The table lists effective electron mass, mean nearest-neighbour distance and maximum zone-centre phonon frequency without LO shift for 12 crystals that contain oxygen, calculated with rVV10 in the unnamed code.

```
crystal    structure  electron mass (mₑ)  mean nearest-neighbour distance (Å)  max. phonon at Γ, no LO shift (cm⁻¹)
H4CN2O      P2_12_12               0.844                                1.084                               3476.07
H4CN2O       P-42_1m               0.743                                1.086                               3472.27
H4C4NO          C2/c               2.158                                1.125                               3126.18
HC5SIO        P2_1/c               2.422                                1.406                               3115.95
Na2C2SN2O         Pm               0.757                                1.547                               2170.38
AgNO2           Imm2               1.648                                1.520                               1233.36
PdPtS4O10        P-1               2.438                                1.620                                988.92
TaBr3O          C2/m               1.785                                2.371                                784.51
Ge3Sn5O8        P4mm               0.304                                2.189                                505.07
BiBrO           Pnma               0.585                                2.510                                450.61
CaSnO2          P4mm               0.410                                2.238                                447.82
GeSnO2          P4mm               0.308                                2.161                                443.11
```

Where the maximum zone-centre phonon frequency without LO shift is higher, the mean nearest-neighbour distance is usually smaller. An exception: TaBr3O has a higher maximum zone-centre phonon frequency without LO shift than GeSnO2 (784.51 cm⁻¹ against 443.11 cm⁻¹), while its mean nearest-neighbour distance is larger (2.371 Å against 2.161 Å). Mean maximum zone-centre phonon frequency without LO shift: 3297.62 cm⁻¹ for the 4 crystals that contain hydrogen, 877.97 cm⁻¹ for the rest.